Computed with r2SCAN (unnamed code): distance to the site's neighbours and maximum gap near the Fermi level for 11 point defects in crystals that contain copper.

```
crystal     crystal structure                      defect  mean distance to neighbours (Å)  max. gap near the Fermi level (eV)
Cu2O                    Pn-3m                    6.25% Be                            1.521                                0.61
CuInS2                  P-4m2                      25% Zn                            2.354                                0.70
InCuO2                   R-3m  Sn-doped, cell of 28 atoms                            2.108                                0.41
ZnCu2GeS4              Pmn2_1                    12.5% Ga                            2.309                                0.69
Cu2ZnSnSe4                I-4  Cd-doped, cell of 32 atoms                            2.620                                0.45
GaCuHg2S4                 I-4                      10% Ag                            2.544                                0.36
Cu2ZnSnS4               I-42m  Mn-doped, cell of 32 atoms                            2.331                                0.24
ZnCu2SiTe4              I-42m  Au-doped, cell of 32 atoms                            2.711                                0.41
Mg2GaCuSe4              I-42m   S-doped, cell of 40 atoms                            2.388                                1.46
Ga3InCu4O8               P2/m  Al-doped, cell of 32 atoms                            1.956                                1.14
GaCuTe2                 I-42d  Ag-doped, cell of 40 atoms                            2.742                                0.70
```

Sorting by the maximum gap near the Fermi level does not sort the distance to the site's neighbours in any clear way. For the 4 entries that contain gallium, the maximum gap near the Fermi level averages 0.91 eV. The remaining ones average 0.50 eV.